Below are the density and volume per atom of 17 crystals of space group Fmmm. All values were calculated with PBEsol, using the unnamed plane-wave code.

| crystal | density (g/cm³) | volume per atom (Å³) |
|---|---|---|
| Na | 1.05 | 36.26 |
| Mg | 1.69 | 23.91 |
| Be | 1.70 | 8.79 |
| Al | 2.55 | 17.54 |
| B | 2.69 | 6.67 |
| Si | 3.28 | 14.22 |
| Ba | 3.95 | 57.73 |
| Te | 6.25 | 33.91 |
| Zr | 6.71 | 22.57 |
| Co | 8.68 | 11.28 |
| Ni | 9.02 | 10.80 |
| Pb | 10.77 | 31.96 |
| Pd | 11.61 | 15.23 |
| Rh | 12.02 | 14.22 |
| W | 18.51 | 16.49 |
| Ir | 20.53 | 15.55 |
| Pt | 20.72 | 15.63 |

In this table, the volume per atom and the density show no clear relation. The density follows from two quantities: the mean atomic mass (in u) and the volume per atom (in Å³). Their ratio, times 1.6605, gives the density in g/cm³. In the table, Pt has the highest density, at 20.72 g/cm³, and Na has the lowest density, at 1.05 g/cm³.